For 6 crystals of the Cu3Au type, the table gives the Fermi velocity and density of states near the Fermi level as calculated with PBEsol in FLEUR. Before these calculations, the structures had been relaxed with another method, PBE. The mean atomic mass is not a result of the calculations. It follows directly from the formula.

\begin{tabular}{lrrr}
\hline
crystal & mean Fermi velocity (×10⁵ m/s) & mean atomic mass (u) & DOS within 0.2 eV of the Fermi level (states/eV per atom) \\
\hline
VZn3 & 3.60 & 61.8 & 0.5 \\
La3Sn & 3.30 & 133.9 & 1.3 \\
La3Al & 3.17 & 110.9 & 1.4 \\
La3Ga & 3.12 & 121.6 & 1.3 \\
La3In & 2.86 & 132.9 & 1.5 \\
La3Tl & 2.78 & 155.3 & 1.5 \\
\hline
\end{tabular}

The series La3Al 1.4 states/eV per atom, La3Ga 1.3 states/eV per atom, La3In 1.5 states/eV per atom, La3Tl 1.5 states/eV per atom replaces one element by the next in its group, yet the density of states near the Fermi level rises at some steps and falls at others. In most cases, a crystal with a higher density of states near the Fermi level has a lower Fermi velocity. La3Al goes against this tendency. Its density of states near the Fermi level is higher than that of La3Ga (1.4 states/eV per atom against 1.3 states/eV per atom), yet its Fermi velocity, 3.17 ×10⁵ m/s, is higher than the 3.12 ×10⁵ m/s of La3Ga.